The table below lists the mean nearest-neighbour distance and surface energy of 8 films with (11-20) faces, all calculated with MACE-MPA-0 in MACE 0.3.16.

```
crystal,crystal structure,film,mean nearest-neighbour distance (Å),surface energy (J/m²)
GaIn2As3(11-20),P3m1,4.2 Å,2.5339,0.41
Si3C(11-20),P3m1,5.0 Å,1.9968,1.02
Ca4Sb2Se(11-20),P-6m2,7.4 Å,2.9476,0.55
TaC(11-20),WC type,9.2 Å,2.1651,2.31
Al2SbAs(11-20),R3m,10.6 Å,2.5002,0.53
Ag2O(11-20),CdI2 type,6.2 Å,2.2519,0.77
HfTaNbC3(11-20),P3m1,8.0 Å,2.1655,2.87
ZnHgS2(11-20),R3m,7.9 Å,2.3807,0.21
```

In general, the mean nearest-neighbour distance is smaller where the surface energy is higher, with some exceptions. The comparison of Ca4Sb2Se(11-20) with ZnHgS2(11-20) runs against this pattern. Although Ca4Sb2Se(11-20) has a higher surface energy (0.55 J/m² versus 0.21 J/m²), its mean nearest-neighbour distance of 2.9476 Å is larger than that of ZnHgS2(11-20) (2.3807 Å). Another case that runs against the tendency involves HfTaNbC3(11-20) and Si3C(11-20). The surface energy is higher for HfTaNbC3(11-20), at 2.87 J/m², than for Si3C(11-20), at 1.02 J/m², whereas the mean nearest-neighbour distance is larger for HfTaNbC3(11-20) (2.1655 Å) than for Si3C(11-20) (1.9968 Å). Of all the entries, Si3C(11-20) shows the smallest mean nearest-neighbour distance and Ca4Sb2Se(11-20) the largest, with values of 1.9968 Å and 2.9476 Å respectively.